### Calculated change in volume per atom and distance to the site's neighbours of point defects in crystals that contain tellurium

Below are r2SCAN+rVV10 values of change in volume per atom and distance to the site's neighbours for 16 point defects in crystals that contain tellurium, all calculated with the unnamed code.

| crystal | crystal structure | defect | change in volume (%) | mean distance to neighbours (Å) |
|---|---|---|---|---|
| GeSb2Te2Se2 | R3m | 25% As | -2.10 | 2.73 |
| CdHg3Te4 | P-43m | 6.25% As | -1.88 | 2.56 |
| GeBi2Te4 | R-3m | 12.5% Hg | -1.14 | 3.34 |
| Cd2TeSe | P-4m2 | V-doped, cell of 32 atoms | -0.94 | 2.63 |
| ScGeSbTe4 | R3m | Mg-doped, cell of 28 atoms | -0.87 | 3.00 |
| Sn3Te4 | R-3m | As-doped, cell of 28 atoms | -0.79 | 2.99 |
| WMo3Te7Se | P3m1 | Cl-doped, cell of 48 atoms | -0.79 | 2.50 |
| GeTe | R3m | Sb-doped, cell of 32 atoms | -0.77 | 2.93 |
| SnPb3Te3Se | P4/mmm | Sb-doped, cell of 32 atoms | -0.46 | 3.10 |
| ZrPtTeS3 | P3m1 | 3.7% As | -0.12 | 2.50 |
| ZnCu2GeTe4 | I-4 | Au-doped, cell of 40 atoms | 0.12 | 2.68 |
| W2TeSe3 | Imm2 | Ta-doped, cell of 24 atoms | 0.28 | 2.57 |
| Ge3Bi2Te6 | Cm | Sb-doped, cell of 33 atoms | 0.67 | 2.96 |
| ZnTe | zinc blende | Ta-doped, cell of 32 atoms | 1.23 | 2.72 |
| Mg2ZnCd2HgTe6 | C2 | 25% In | 1.38 | 2.92 |
| MoTe2 | P6_3/mmc | Al-doped, cell of 24 atoms | 1.93 | 2.78 |

No clear trend connects change in volume per atom with distance to the site's neighbours in this set.